Using UPET at the PET-OMat-S level, the change in volume per atom and substitution energy were worked out for 10 point defects in crystals that contain barium, as the table shows.

```
crystal    crystal structure                      defect  change in volume (%)  substitution energy (eV)
Ba2NaOsO6              Fm-3m  Zr-doped, cell of 40 atoms                  1.71                    -1.084
BaTiO3                  Amm2  Lu-doped, cell of 40 atoms                 -1.44                    -0.413
Ba2TiNbO6             P4/mmm  Sr-doped, cell of 30 atoms                 -0.90                    -0.132
BaZrO3      cubic perovskite  Sr-doped, cell of 40 atoms                 -0.53                     0.130
BaSrF4                  R-3m  Ca-doped, cell of 24 atoms                 -1.85                     0.325
BaPt2S3             P4_12_12  Sr-doped, cell of 24 atoms                 -0.99                     0.355
Ba2ZrRuO6             P4/mmm  Ca-doped, cell of 40 atoms                 -0.74                     0.423
BaMn2As2              I4/mmm   Y-doped, cell of 25 atoms                 -3.05                     0.455
BaIn9Ir2              P6/mmm  Co-doped, cell of 24 atoms                 -1.43                     0.586
BaCu2O2             I4_1/amd  Cs-doped, cell of 30 atoms                  2.21                     2.395
```

Knowing the substitution energy of a crystal here said little about its change in volume per atom. No crystal in the table exceeded the substitution energy of Cs-doped BaCu2O2, which came to 2.395 eV, and none fell below the -1.084 eV of Zr-doped Ba2NaOsO6.